# Crystals of space group Cm and their formation energy, density and mean nearest-neighbour distance

Below you'll find the formation energy, density and mean nearest-neighbour distance of 7 crystals of space group Cm. Everything was calculated in VASP 6.6.1 at the PBEsol level. The mean atomic mass is fixed by the formula alone and isn't an output of the calculations.

| crystal | formation energy (eV/atom) | mean atomic mass (u) | density (g/cm³) | mean nearest-neighbour distance (Å) |
|---|---|---|---|---|
| AlB4Sb2N3 | −0.3099 | 35.6 | 4.430 | 1.775 |
| Ga3AsP2 | −0.3694 | 57.7 | 4.582 | 2.366 |
| Ga5BP3N3 | −0.1565 | 41.2 | 4.805 | 1.965 |
| Ga3In3Sb2AsP3 | −0.1528 | 80.4 | 5.168 | 2.482 |
| TaNbAs4 | −0.5569 | 95.6 | 8.964 | 2.597 |
| Zr3Hf2TiN4 | −1.5474 | 73.5 | 9.034 | 2.164 |
| Al6NiPt3Ru2 | −0.8640 | 84.0 | 10.390 | 2.566 |

The largest mean nearest-neighbour distance in the table belongs to TaNbAs4, at 2.597 Å, and the smallest to AlB4Sb2N3, at 1.775 Å. In most cases, a crystal with a higher mean atomic mass also has a larger mean nearest-neighbour distance. Zr3Hf2TiN4 and Ga3AsP2 don't follow the trend. The mean atomic mass of Zr3Hf2TiN4 is 73.5 u, that of Ga3AsP2 57.7 u, yet Zr3Hf2TiN4 has the smaller mean nearest-neighbour distance: 2.164 Å against 2.366 Å. The calculations say nothing about whether each of these crystals can be made, and some of them exist only on paper.